Band gap, effective electron mass and effective hole mass of crystals of space group Cm

Below are band gap, effective electron mass and effective hole mass of 6 crystals of space group Cm, calculated with PBEsol using VASP 6.6.1.

```
crystal        band gap (eV)  electron mass (mₑ)  hole mass (mₑ)
KYCd2Cl8               3.028               0.516           3.687
YGa5N6                 1.591               0.175           1.415
LuScC3N6               1.933               0.866           1.228
HfTiPb2N4              1.959               0.445           0.740
Sc3GaInN5              0.986               0.459           0.483
Mg2Cd6Te3Se4S          0.688               0.088           0.270
```

The band gap ranges from 0.688 eV for Mg2Cd6Te3Se4S to 3.028 eV for KYCd2Cl8. Crystals with a larger effective hole mass mostly have a larger band gap too. YGa5N6 and HfTiPb2N4 go against this: YGa5N6 has the larger effective hole mass (1.415 mₑ vs 0.740 mₑ), yet its band gap is smaller (1.591 eV vs 1.959 eV).